# Table of distance to the site's neighbours and change in volume per atom for point defects in crystals that contain silicon

Here are 10 point defects in crystals that contain silicon with their distance to the site's neighbours and change in volume per atom. Every value comes from a PET-OMat-S calculation run in UPET 0.3.1.

```
crystal    crystal structure                                              defect  mean distance to neighbours (Å)  change in volume (%)
SiGe3                 P6_3mc                           P-doped, cell of 32 atoms                             2.45                 −0.55
Si3Ge8Sn5                 Pm                                             6.25% P                             2.56                 −0.21
SiGe2                   P3m1  6.25% As, +4.5% biaxial strain in the (0001) plane                             2.55                  0.07
Ni3IrSi4                  Pm                                            6.25% Al                             2.52                  0.39
TaIrSi                  Pnma                          Au-doped, cell of 24 atoms                             2.50                  0.91
CoSi2               fluorite                          Cu-doped, cell of 24 atoms                             2.39                  0.96
MgSiN2                   R3m                                             12.5% C                             1.73                  1.70
Si11Ge3                   Cm                          Bi-doped, cell of 28 atoms                             2.69                  2.43
SiGe4                   R-3m                          Bi-doped, cell of 30 atoms                             2.74                  2.89
SiGe3O8                 P2/m                          In-doped, cell of 48 atoms                             2.10                  3.67
```

No crystal in the table exceeds the change in volume per atom of In-doped SiGe3O8, at 3.67 %, and none falls below that of P-doped SiGe3, at −0.55 %. In this table, change in volume per atom and distance to the site's neighbours show no clear connection.